Degree of spin polarisation near the Fermi level, volume per atom and net spin moment per atom of crystals that contain platinum

For 7 crystals that contain platinum, the degree of spin polarisation near the Fermi level, volume per atom and net spin moment per atom were calculated with r2SCAN using GPAW, and the results are collected in the table below.

```
crystal  structure  degree of spin polarisation (%)  volume per atom (Å³)  net moment per atom (μB)
MnPtBi    P4_2/mmc                             7.63                22.299                      1.55
MnPtAs    P4_2/mmc                             4.30                18.340                      1.54
MnPtSb    P4_2/mmc                            11.14                20.572                      1.53
MnPtGe    P4_2/mmc                             4.18                17.859                      1.45
FePtB         Fmmm                            43.92                11.062                      0.93
CoPtMo2       P3m1                             1.91                14.571                      0.38
NbCo2Pt     P4/mmm                            41.42                13.227                      0.24
```

The largest volume per atom in the table belongs to MnPtBi (22.299 Å³). The smallest volume per atom belongs to FePtB (11.062 Å³). Taken as a whole, the table suggests that a larger net spin moment per atom usually accompanies a larger volume per atom. One departure from the trend involves MnPtSb and MnPtAs. The volume per atom is 20.572 Å³ for MnPtSb and 18.340 Å³ for MnPtAs, whereas the net spin moment per atom is 1.53 μB and 1.54 μB respectively, so the net spin moment per atom of MnPtSb is smaller despite its larger volume per atom. The volume per atom increases steadily through the series MnPtAs 18.340 Å³, MnPtSb 20.572 Å³, MnPtBi 22.299 Å³, which differs only in one element taken from successive rows of the same group. Among the crystals that contain manganese, 4 in all, the mean volume per atom comes to 19.767 Å³, whereas the other entries give a mean of 12.953 Å³.